Below are 10 films with (100) faces that contain phosphorus with their electron affinity, band gap and mean nearest-neighbour distance. All values were calculated in VASP at the PBE level.

| crystal | crystal structure | film | electron affinity (eV) | band gap (eV) | mean nearest-neighbour distance (Å) |
|---|---|---|---|---|---|
| Al10Ga5As9P6(100) | – | 10 Å, P at the surface | 4.46 | 0.86 | 2.4167 |
| GaIn4As3P2(100) | Imm2 | 6.4 Å | 4.51 | 0.46 | 2.5731 |
| Al3Ga2As2P3(100) | Imm2 | 4.0 Å | 3.65 | 2.04 | 2.3334 |
| In3SbAsP(100) | Imm2 | 6.6 Å | 4.41 | 0.26 | 2.6663 |
| AlGa2P2N(100) | Imm2 | 5.5 Å | 4.72 | 0.33 | 2.1331 |
| Al2GaP3(100) | I-4m2 | 7.8 Å | 4.26 | 1.38 | 2.3498 |
| Al4Ga2As3P3(100) | – | 8 Å, P at the surface | 4.19 | 1.23 | 2.3953 |
| KLi2PS4(100) | I-42m | 6.5 Å | 2.89 | 2.74 | 2.2783 |
| Ga5AsP4(100) | Imm2 | 7.9 Å | 4.02 | 1.26 | 2.3686 |
| In3Sb2P(100) | I-4m2 | 9.1 Å | 4.13 | 0.47 | 2.7165 |

Most crystals with a larger band gap have a smaller electron affinity, but the trend is not strict. The trend fails for GaIn4As3P2(100) and In3SbAsP(100). Although the band gap of GaIn4As3P2(100) is larger (0.46 eV, against 0.26 eV), its electron affinity is larger, at 4.51 eV against 4.41 eV.